The table lists substitution energy, change in volume per atom and distance to the site's neighbours for 8 point defects in crystals that contain oxygen, calculated with PBEsol in VASP.

| crystal | crystal structure | defect | substitution energy (eV) | change in volume (%) | mean distance to neighbours (Å) |
|---|---|---|---|---|---|
| MgZnO2 | P4/mmm | In-doped, cell of 32 atoms | 4.5 | 4.0 | 2.2017 |
| Ga3InCu4O8 | P2/m | Sn-doped, cell of 32 atoms | 1.8 | 3.9 | 2.1223 |
| In2CdO4 | spinel | F-doped, cell of 28 atoms | -0.5 | 1.8 | 2.3698 |
| Ba2ZrSnO6 | P4/mmm | Lu-doped, cell of 30 atoms | 1.4 | 1.3 | 2.8277 |
| SrHfO3 | I4/mcm | F-doped, cell of 30 atoms | 1.7 | 0.8 | 2.1997 |
| AlAgO2 | P6_3/mmc | N-doped, cell of 32 atoms | 4.9 | 0.1 | 1.9463 |
| Zr3HfO8 | I-42m | Ta-doped, cell of 48 atoms | 3.4 | -0.4 | 1.9921 |
| BaTiO3 | Amm2 | V-doped, cell of 30 atoms | 2.4 | -1.3 | 1.9628 |

In most cases, the distance to the site's neighbours decreases as the substitution energy increases. The trend does not hold for In-doped MgZnO2 and Sn-doped Ga3InCu4O8. With 4.5 eV against 1.8 eV, the substitution energy of In-doped MgZnO2 is higher, while its distance to the site's neighbours, 2.2017 Å against 2.1223 Å, is larger.